Computed values of Fermi velocity and density of states near the Fermi level for crystals of space group P2/m

The following table gives 7 crystals of space group P2/m together with their Fermi velocity and density of states near the Fermi level, as obtained from revPBE calculations run in GPAW. Before these calculations, the structures had been relaxed with another method, PBEsol. Do not mistake the mean atomic mass for a computed property, because it comes straight from the formula of each crystal.

```
crystal  mean atomic mass (u)  mean Fermi velocity (×10⁵ m/s)  DOS within 0.2 eV of the Fermi level (states/eV per atom)
TaNb2Re                 138.2                           5.718                                                        0.7
Al2CuRh                  55.1                           6.951                                                        0.3
Al2CoCu                  44.1                           4.213                                                        0.6
NbWMo2                  117.2                           7.505                                                        0.5
Nb2VRe                  105.7                           5.036                                                        0.8
Al2CuPt                  78.1                           7.498                                                        0.3
TiNbMo2                  83.2                           3.938                                                        1.1
```

The density of states near the Fermi level runs against the Fermi velocity here. In most pairs of crystals, the one with the higher Fermi velocity has the lower density of states near the Fermi level. Not every pair follows this pattern. Compare NbWMo2 and Al2CuRh: NbWMo2 has the higher Fermi velocity, 7.505 ×10⁵ m/s to 6.951 ×10⁵ m/s, and still its density of states near the Fermi level, 0.5 states/eV per atom, is higher than the 0.3 states/eV per atom of Al2CuRh. At one end of the range is NbWMo2, whose Fermi velocity is highest in the table at 7.505 ×10⁵ m/s, and at the other end is TiNbMo2, whose Fermi velocity is lowest, at 3.938 ×10⁵ m/s.